Calculations with PBE in VASP provided the work function, mean nearest-neighbour distance and surface energy of the 18 films that contain palladium collected in the following table.

| crystal | crystal structure | film | work function (eV) | mean nearest-neighbour distance (Å) | surface energy (J/m²) |
|---|---|---|---|---|---|
| CoPdSi2(010) | P2_1/m | 4.9 Å | 4.7 | 2.2686 | 1.67 |
| CoPdSiGe(110) | P4mm | 4.6 Å | 4.8 | 2.3433 | 0.89 |
| CoPdAs(001) | Pnma | 10.4 Å | 4.6 | 2.3900 | 1.29 |
| Pd2Ir2SiGe(11-20) | P3m1 | 8.2 Å | 4.8 | 2.4453 | 1.44 |
| Ni2Pd(100) | Immm | 6.6 Å | 4.5 | 2.4750 | 1.87 |
| ZnAl4Pd(100) | I422 | 6.2 Å | 4.4 | 2.5526 | 1.01 |
| CuPd(110) | CsCl type | 6.4 Å | 5.0 | 2.5908 | 1.40 |
| AlPd(110) | CsCl type | 8.7 Å | 4.8 | 2.6030 | 1.15 |
| Rb2Pd3Se4(010) | Fddd | 5.7 Å | 3.5 | 2.6192 | 0.59 |
| BaPd2As2(100) | I4/mmm | 4.5 Å | 3.4 | 2.6218 | 0.56 |
| Fe2PdPt(110) | P4/mmm | 5.8 Å | 4.8 | 2.6332 | 1.94 |
| LiPd2Sb(110) | Heusler | 6.8 Å | 4.2 | 2.6533 | 0.73 |
| PdSn4(001) | Ccce | 6.5 Å | 4.1 | 2.6686 | 0.57 |
| InPdSn(11-20) | P3m1 | 8.6 Å | 4.1 | 2.6901 | 0.57 |
| Pd2BiSb(11-20) | P-6m2 | 10.5 Å | 4.4 | 2.7256 | 0.67 |
| PdPt(101) | P4/mmm | 6.8 Å | 5.5 | 2.7422 | 1.47 |
| Ag2Pd(001) | Immm | 8.6 Å | 4.3 | 2.8171 | 0.96 |
| Pd3Sn(111) | Cu3Au type | 9.3 Å | 4.7 | 2.8179 | 1.13 |

The surface energy ranges from 0.56 J/m² for BaPd2As2(100) to 1.94 J/m² for Fe2PdPt(110). The table shows a tendency for the work function to increase along with the surface energy, such that crystals with a higher surface energy mostly have a larger work function.

Ni2Pd(100) and CoPdSiGe(110) do not follow the tendency. The surface energy is 1.87 J/m² for Ni2Pd(100) and 0.89 J/m² for CoPdSiGe(110), so higher for Ni2Pd(100), while the work function of Ni2Pd(100) (4.5 eV) is smaller than that of CoPdSiGe(110) (4.8 eV). A comparison of averages gives a mean surface energy of 0.76 J/m² for the 3 crystals that contain tin, against 1.18 J/m² for all other entries.